The table below gives the minimum optical phonon frequency, mean nearest-neighbour distance and longitudinal speed of sound of 10 crystals of space group P-4m2. I calculated all values with MACE-MPA-0 in MACE.

\begin{tabular}{lrrr}
\hline
crystal & min. optical phonon at Γ (cm⁻¹) & mean nearest-neighbour distance (Å) & longitudinal speed of sound (km/s) \\
\hline
TiSi3C4 & 156.73 & 1.9210 & 9.51 \\
ZnBeS2 & 139.17 & 2.1937 & 6.44 \\
TiFe2Co2Ni7 & 112.14 & 2.4924 & 6.34 \\
Fe2Co3Ni3 & 142.72 & 2.5048 & 5.88 \\
Si3Sn & 109.80 & 2.4561 & 5.76 \\
TiCo3Ir3Mo & 107.70 & 2.6307 & 5.73 \\
TaNb2Co8Mo & 59.42 & 2.4913 & 5.71 \\
WGeC2 & 123.97 & 1.9874 & 5.58 \\
Fe3Co2Cu7 & 91.15 & 2.5148 & 5.18 \\
FePd3Pt4 & 85.14 & 2.7374 & 4.47 \\
\hline
\end{tabular}

The table shows a general trend of higher longitudinal speeds of sound in crystals with higher minimum optical phonon frequencies. Compared with Si3Sn, WGeC2 has a higher minimum optical phonon frequency, 123.97 cm⁻¹ against 109.80 cm⁻¹. Its longitudinal speed of sound, however, is lower: 5.58 km/s for WGeC2 and 5.76 km/s for Si3Sn.

Of the crystals in the table, TiSi3C4 has the highest longitudinal speed of sound (9.51 km/s) and FePd3Pt4 the lowest (4.47 km/s). Crystals that contain titanium, of which there are 3, average 7.19 km/s in longitudinal speed of sound, while the others average 5.57 km/s. These calculations say nothing about whether every crystal listed can be made, and some exist only on paper.